For 7 crystals of space group Amm2 that contain mercury, the table gives density and mean nearest-neighbour distance. Everything in it was computed with PET-MAD-S 1.6 in UPET 0.3.1.

```
crystal     density (g/cm³)  mean nearest-neighbour distance (Å)
MgHgH3F                 5.7                                1.927
ZnHg3S4                 6.8                                2.453
MgCd2HgS4               4.8                                2.504
MgHg3S4                 6.2                                2.514
BeHg2                  10.8                                2.539
ZnHg3Se4                7.3                                2.571
Na4Hg2SbAs              5.5                                3.013
```

The highest density here belongs to BeHg2, at 10.8 g/cm³. The lowest density belongs to MgCd2HgS4, at 4.8 g/cm³. There's no clear trend linking the mean nearest-neighbour distance to the density among these crystals. Split the table by whether the crystals contain magnesium: the 3 that do average 5.6 g/cm³ in density, the others 7.6 g/cm³.